Point defects in crystals that contain antimony compared by maximum shift of a host atom, outward shift of the neighbours and defect formation energy

For 10 point defects in crystals that contain antimony we have calculated the maximum shift of a host atom, outward shift of the neighbours and defect formation energy with MACE-MPA-0, using MACE, and the results are collected in the following table.

\begin{tabular}{lrrrrr}
\hline
crystal & crystal structure & defect & max. shift of a host atom (Å) & mean outward shift of neighbours (Å) & defect formation energy (eV) \\
\hline
AlGaSbAs & Pmm2 & As-on-Ga antisite, cell of 32 atoms & 0.11 & 0.08 & 1.29 \\
GaInSbP & R3m & Ga-on-In antisite (next to 1 P and 3 Sb), cell of 32 atoms & 0.14 & -0.14 & -0.40 \\
InBSbAs & P3m1 & Sb-on-As antisite, cell of 36 atoms & 0.18 & 0.18 & 0.68 \\
Al2Ga3SbAs4 & R3m & Sb-on-Ga antisite (site 1 of 3), cell of 30 atoms & 0.19 & 0.19 & 1.58 \\
Bi3SbSe6 & – & Se vacancy (site 1 of 6), sheet, cell of 19 atoms & 0.22 & -0.09 & 1.55 \\
SnBiSbTe4 & – & Te vacancy (next to 3 Bi and 3 Sn), sheet, cell of 27 atoms & 0.24 & -0.08 & 1.41 \\
Al3Ga2Sb5 & Cm & Al vacancy (site 2 of 3), cell of 29 atoms & 0.27 & -0.24 & 1.55 \\
AuSb2 & Pa-3 & Au vacancy, cell of 23 atoms & 0.27 & -0.22 & 1.50 \\
EuOs4Sb12 & Im-3 & Os-on-Sb antisite, cell of 34 atoms & 0.51 & -0.23 & 2.53 \\
InBi2SbTe6 & – & Bi vacancy (site 1 of 2), sheet, cell of 19 atoms & 1.67 & -0.01 & 1.77 \\
\hline
\end{tabular}

The defect formation energy is highest for the Os-on-Sb antisite in EuOs4Sb12, where it reaches 2.53 eV, and lowest for the Ga-on-In antisite in GaInSbP, where it comes to -0.40 eV. On the whole, crystals with a larger maximum shift of a host atom also tend to have a higher defect formation energy, although the trend is not without exceptions. Looking closely, the Au vacancy in AuSb2 and the Sb-on-Ga antisite in Al2Ga3SbAs4 do not fit the pattern. The maximum shift of a host atom is 0.27 Å for the Au vacancy in AuSb2 and 0.19 Å for the Sb-on-Ga antisite in Al2Ga3SbAs4, while the defect formation energy is 1.50 eV for the Au vacancy in AuSb2 and 1.58 eV for the Sb-on-Ga antisite in Al2Ga3SbAs4, so the defect formation energy of the Au vacancy in AuSb2 is lower. The 3 crystals that contain indium have a mean defect formation energy of 0.68 eV, while the remaining ones average 1.63 eV.

The defect energies are for neutral defects, with atoms exchanged with the pure elements.